Calculations with PBE, carried out in Quantum ESPRESSO, provide the formation energy and net spin moment per atom of the 16 crystals of four elements listed in the table below. Whereas the other quantities were calculated, the mean atomic mass is fixed by the chemical formula.

\begin{tabular}{lrrrr}
\hline
crystal & structure & mean atomic mass (u) & formation energy (eV/atom) & net moment per atom (μB) \\
\hline
MnCoTe2S2 & Pm & 72 & -0.228 & 0.3 \\
CaCoPdSb2 & I-4m2 & 90 & -0.409 & 0.0 \\
BaCaFe2O6 & P4/mmm & 39 & -1.940 & 0.7 \\
FeNi2TeO6 & R3 & 40 & -0.864 & 0.4 \\
LiFe3Co3Ge4 & R3m & 58 & -0.167 & 0.5 \\
NaScFe2O4 & P4/mmm & 30 & -1.812 & 0.8 \\
RbYV2O6 & P4/mmm & 37 & -2.519 & 0.2 \\
Hf3VCN3 & Amm2 & 80 & -1.383 & 0.1 \\
Ti2VWO8 & Pmmm & 38 & -2.527 & 0.2 \\
Sc2MnBiO6 & R3 & 45 & -2.380 & 0.4 \\
Ti3Co2NiGe3 & Amm2 & 60 & -0.595 & 0.1 \\
GaInFe2O6 & P-3m1 & 39 & -1.365 & 0.9 \\
CoNiRh4S8 & F-43m & 56 & -0.460 & 0.1 \\
VCo2MoSi2 & P-4m2 & 53 & -0.370 & 0.0 \\
Co3Ni3RuGe & R3 & 66 & 0.135 & 0.9 \\
LuTiAl2O6 & P4/mmm & 37 & -2.665 & 0.1 \\
\hline
\end{tabular}

As a general tendency, rather than a rule, the crystals with a higher mean atomic mass are also those with a higher formation energy. The tendency does not hold for Hf3VCN3 and VCo2MoSi2. The mean atomic mass is 80 u for Hf3VCN3 and 53 u for VCo2MoSi2, but the formation energy of Hf3VCN3, -1.383 eV/atom, is lower than the -0.370 eV/atom of VCo2MoSi2. Another case of this kind concerns CaCoPdSb2 and LiFe3Co3Ge4. Of the two, CaCoPdSb2 has the higher mean atomic mass, 90 u as opposed to 58 u, whereas its formation energy is lower: -0.409 eV/atom against -0.167 eV/atom for LiFe3Co3Ge4. Separating the 7 crystals that contain cobalt from the remainder gives mean values of the formation energy of -0.299 eV/atom and -1.939 eV/atom, respectively.